Calculations with PBE in VASP 6.6.1 supply the mean nearest-neighbour distance and work function of 9 films with (100) faces, and these values make up the table below.

| crystal | crystal structure | film | mean nearest-neighbour distance (Å) | work function (eV) |
|---|---|---|---|---|
| CuAu2Pt3(100) | – | 9 Å, Au at the surface | 2.6986 | 5.286 |
| TiAl3(100) | I4/mmm | 7.7 Å | 2.7209 | 4.343 |
| WMoN2(100) | Pnnm | 4.9 Å | 2.0820 | 4.603 |
| AlNi2As(100) | Pmn2_1 | 7.0 Å | 2.3377 | 4.637 |
| TiCoNiSi6(100) | I4mm | 5.5 Å | 2.3472 | 4.621 |
| Fe2CoNi2(100) | – | 7 Å, Co at the surface | 2.4313 | 4.433 |
| CoIrRu2(100) | I4/mmm | 3.7 Å | 2.4415 | 5.000 |
| PdPtSi(100) | I-4m2 | 6.1 Å | 2.4267 | 4.883 |
| Al5Ni(100) | C2/m | 6.7 Å | 2.6740 | 4.105 |

The mean nearest-neighbour distance is largest for TiAl3(100), which reaches 2.7209 Å, and smallest for WMoN2(100), which has 2.0820 Å. For these crystals, knowing the mean nearest-neighbour distance tells us little about the work function.